We calculate the minimum direct gaps of 6 crystals that contain copper with PBE0, using VASP 6.6.1, and collect the results in the table below. A relaxation with PBE provides the crystal structures used here. Only the mean atomic mass derives from the formula itself, not from the calculations.

| crystal | mean atomic mass (u) | minimum direct gap (eV) |
|---|---|---|
| LiCuHBr (R3m) | 38 | 4.5 |
| ScGaCu2O4 (P-3m1) | 38 | 4.2 |
| LiCuBrF (R3m) | 42 | 3.1 |
| GaInCu2O4 (P-3m1) | 47 | 3.5 |
| AlCuAsBr (I2_12_12_1) | 61 | 2.9 |
| CuAg3Br2Cl2 (R-3m) | 77 | 2.4 |

The data show a broad trend in which the minimum direct gap is smaller where the mean atomic mass is higher. Compared with LiCuBrF, GaInCu2O4 has a higher mean atomic mass (47 u against 42 u) but a larger minimum direct gap (3.5 eV against 3.1 eV), contrary to the trend. LiCuHBr has the largest minimum direct gap in the table (4.5 eV), and CuAg3Br2Cl2 has the smallest minimum direct gap (2.4 eV). Calculations of this kind do not show whether all of these crystals can be made, and some of them exist only on paper.